### The density of states near the Fermi level and maximum atomic spin moment of crystals that contain titanium

Using ABINIT and PBEsol, we calculated the density of states near the Fermi level and maximum atomic spin moment for 6 crystals that contain titanium, and the table shows the results. Mean atomic masses need no calculations of this kind, since the formula fixes them.

| crystal | structure | DOS within 0.2 eV of the Fermi level (states/eV per atom) | max. spin moment of an atom (μB) | mean atomic mass (u) |
|---|---|---|---|---|
| TiAl3N4 | P-43m | 0.464 | 0.17 | 23.1 |
| ZrTiN2 | P-6m2 | 0.634 | 0.29 | 41.8 |
| TiAlCo2 | P4/mmm | 0.641 | 0.39 | 48.2 |
| TiNbCu3 | I4mm | 0.605 | 0.18 | 66.3 |
| TiAg | CsCl type | 0.938 | 0.67 | 77.9 |
| TiAgPt2 | P4/mmm | 1.060 | 0.47 | 136.5 |

Look down the table and a trend appears: crystals whose density of states near the Fermi level is higher usually have a maximum atomic spin moment that is larger. TiAgPt2 and TiAg go against this trend. TiAgPt2 has the higher density of states near the Fermi level (1.060 states/eV per atom against 0.938 states/eV per atom), yet its maximum atomic spin moment is smaller, at 0.47 μB against 0.67 μB. No crystal in the table exceeds the maximum atomic spin moment of TiAg, at 0.67 μB, and none falls below that of TiAl3N4, at 0.17 μB.